For 8 single layers, the band gap, electron affinity and ionisation energy below were calculated with HSEsol using VASP. The crystal structures were relaxed beforehand with PBE.

\begin{tabular}{lrrr}
\hline
crystal & band gap (eV) & electron affinity (eV) & ionisation energy (eV) \\
\hline
Ge4Te3Se & 1.270 & 3.4 & 4.6 \\
SiSe2 & 1.103 & 5.1 & 6.2 \\
HfSe2 & 1.266 & 4.9 & 6.2 \\
HfSnS4 & 1.060 & 6.2 & 7.3 \\
HfPtSe4 & 1.563 & 4.5 & 6.1 \\
TiS2 & 0.687 & 5.5 & 6.2 \\
Sc2Te3 & 1.287 & 4.6 & 5.8 \\
ZrTiSn2S8 & 0.891 & 6.2 & 7.1 \\
\hline
\end{tabular}

Electron affinity and band gap tend to run opposite ways: a larger electron affinity mostly means a smaller band gap. The tendency fails for HfSnS4 compared with TiS2: electron affinity 6.2 eV against 5.5 eV, yet band gap 1.060 eV against 0.687 eV, so its band gap is larger despite its larger electron affinity. The largest band gap belongs to HfPtSe4 (1.563 eV), the smallest band gap to TiS2 (0.687 eV). The 3 crystals that contain sulfur have a mean band gap of 0.879 eV, the others one of 1.298 eV.